**Calculated elastic constant C11, Young's modulus and minimum direct gap for crystals that contain antimony**

The table below lists the elastic constant C11, Young's modulus and minimum direct gap of 14 crystals that contain antimony, all calculated with PBE in Quantum ESPRESSO 7.5.

| crystal | structure | C11 (GPa) | Young's modulus (GPa) | minimum direct gap (eV) |
|---|---|---|---|---|
| NaSbF4 | R-3m | 96.4 | 55 | 3.7 |
| BSb | zinc blende | 184.7 | 197 | 2.5 |
| Li3Sb | Fm-3m | 46.1 | 62 | 2.3 |
| SiSb2O7 | P6_3/m | 77.9 | 56 | 1.9 |
| BaMg2Sb2 | P-3m1 | 68.7 | 59 | 1.4 |
| NbFeSb | half-Heusler | 310.0 | 206 | 1.1 |
| Sr4Sb2O | I4/mmm | 86.1 | 68 | 1.1 |
| K5AuSb2 | R-3m | 30.7 | 17 | 1.0 |
| Al2GaSbAs2 | I-4m2 | 111.7 | 88 | 0.8 |
| Al4SbAs3 | P-43m | 95.5 | 92 | 0.7 |
| Sr6BiSbN2 | Fm-3m | 94.0 | 87 | 0.3 |
| Al2GaInSb4 | P-4m2 | 84.3 | 66 | 0.3 |
| Al2GaInSb4 | P-42m | 69.9 | 66 | 0.3 |
| InAlSb2 | P-4m2 | 79.0 | 60 | 0.3 |

Crystals with a higher Young's modulus mostly have a higher elastic constant C11 as well, although the trend is not strict. One exception to this is Al2GaInSb4 (P-42m), which has a higher Young's modulus than NaSbF4 (66 GPa against 55 GPa), yet its elastic constant C11 of 69.9 GPa is lower than the 96.4 GPa of NaSbF4. NbFeSb shows the highest elastic constant C11 in this set, 310.0 GPa, and K5AuSb2 the lowest, 30.7 GPa.